The effective hole mass and band gap in this table belong to 6 crystals of two elements and result from calculations with LDA in GPAW 26.7.0 with local orbitals. You start from structures that were already relaxed with r2SCAN+D3(BJ). Note the difference in origin: the calculations give the other values, while the formula gives the mean atomic mass.

| crystal | structure | hole mass (mₑ) | mean atomic mass (u) | band gap (eV) |
|---|---|---|---|---|
| TeBr2 | rutile | 0.67 | 95.8 | 0.54 |
| TeI2 | rutile | 0.58 | 127.1 | 0.56 |
| TeCl2 | rutile | 1.15 | 66.2 | 0.60 |
| As2Se3 | Pnma | 0.73 | 77.4 | 0.62 |
| AuBr | P4_2/ncm | 0.93 | 138.4 | 1.40 |
| H2O | P4_2nm | 2.22 | 6.0 | 5.47 |

In general, a larger band gap goes with a larger effective hole mass in this table. TeI2 does not fit this tendency: its band gap is larger than that of TeBr2 (0.56 eV against 0.54 eV), yet its effective hole mass is smaller, 0.58 mₑ against 0.67 mₑ. Only one element changes in TeCl2 1.15 mₑ, TeBr2 0.67 mₑ, TeI2 0.58 mₑ, moving down its group, and each step lowers the effective hole mass.

Band gaps from LDA usually come out smaller than measured ones.